We calculated the maximum atomic spin moments of 12 crystals that contain cobalt with BLYP in Quantum ESPRESSO 7.5, and the table collects the results. The structures used here had first been relaxed with PBE. The mean atomic mass needs no calculation beyond the formula itself.

```json
[
  {"crystal": "Co2SiO4", "structure": "spinel", "max. spin moment of an atom (μB)": 2.54, "mean atomic mass (u)": 30},
  {"crystal": "MgCo2O3", "structure": "P3m1", "max. spin moment of an atom (μB)": 2.40, "mean atomic mass (u)": 32},
  {"crystal": "TiAl2Co", "structure": "P3m1", "max. spin moment of an atom (μB)": 0.55, "mean atomic mass (u)": 40},
  {"crystal": "Al8CoNi7", "structure": "Pmmm", "max. spin moment of an atom (μB)": 0.46, "mean atomic mass (u)": 43},
  {"crystal": "Ti3Co3Si2Ge", "structure": "P-6", "max. spin moment of an atom (μB)": 0.00, "mean atomic mass (u)": 50},
  {"crystal": "Ti4CoNiCu2", "structure": "P4mm", "max. spin moment of an atom (μB)": 0.98, "mean atomic mass (u)": 55},
  {"crystal": "Ti2CoCu", "structure": "P4/nmm", "max. spin moment of an atom (μB)": 1.32, "mean atomic mass (u)": 55},
  {"crystal": "Fe3Co2", "structure": "R-3m", "max. spin moment of an atom (μB)": 2.63, "mean atomic mass (u)": 57},
  {"crystal": "CrCo3", "structure": "R-3m", "max. spin moment of an atom (μB)": 1.68, "mean atomic mass (u)": 57},
  {"crystal": "Mn4FeCo4Ni4Cu3", "structure": "I4mm", "max. spin moment of an atom (μB)": 2.87, "mean atomic mass (u)": 59},
  {"crystal": "NbCo6Mo", "structure": "P-6m2", "max. spin moment of an atom (μB)": 0.35, "mean atomic mass (u)": 68},
  {"crystal": "Ta3CoW2Mo3", "structure": "R3", "max. spin moment of an atom (μB)": 1.32, "mean atomic mass (u)": 140}
]
```

The maximum atomic spin moment ranges from 0.00 μB for Ti3Co3Si2Ge to 2.87 μB for Mn4FeCo4Ni4Cu3. The maximum atomic spin moment does not follow the mean atomic mass in any clear way here. Of the crystals listed, 4 contain titanium. Their mean maximum atomic spin moment is 0.71 μB, compared with 1.78 μB for the others.